### Young's modulus and Debye temperature computed for crystals of four elements

The table lists Young's modulus and Debye temperature for 11 crystals of four elements, calculated with PBEsol in GPAW.

| crystal | Young's modulus (GPa) | elastic Debye temperature (K) |
|---|---|---|
| KSn2AsBr2 (P-6m2) | 34 | 177.5 |
| NaGa2TlTe4 (I422) | 39 | 169.4 |
| Li2Ga2TeSe3 (Fmm2) | 40 | 213.9 |
| MgZnSeS (P3m1) | 57 | 283.2 |
| Zn4Te2SeS (P3m1) | 68 | 253.4 |
| SnPbSeS (R3m) | 82 | 240.3 |
| AlGaSbAs (I2_12_12_1) | 88 | 303.5 |
| Li4Ga4Si3Ge (P-43m) | 108 | 440.2 |
| TiMo2SiC4 (P3m1) | 159 | 478.3 |
| BaSrTiO4 (I4mm) | 169 | 469.5 |
| ScAlIn2O6 (R3) | 224 | 569.0 |

Where the Debye temperature is higher, the Young's modulus is usually higher too. Compare MgZnSeS with SnPbSeS: Debye temperature 283.2 K and 240.3 K, Young's modulus 57 GPa and 82 GPa. Here the higher Debye temperature comes with the lower Young's modulus. Averaged over the 3 crystals that contain tellurium, the Debye temperature is 212.2 K. The remaining entries average 370.2 K. ScAlIn2O6 has the highest Debye temperature in the table, 569.0 K, and NaGa2TlTe4 the lowest, 169.4 K. Some of these crystals exist only on paper, and calculations of this kind do not show which of them can be made.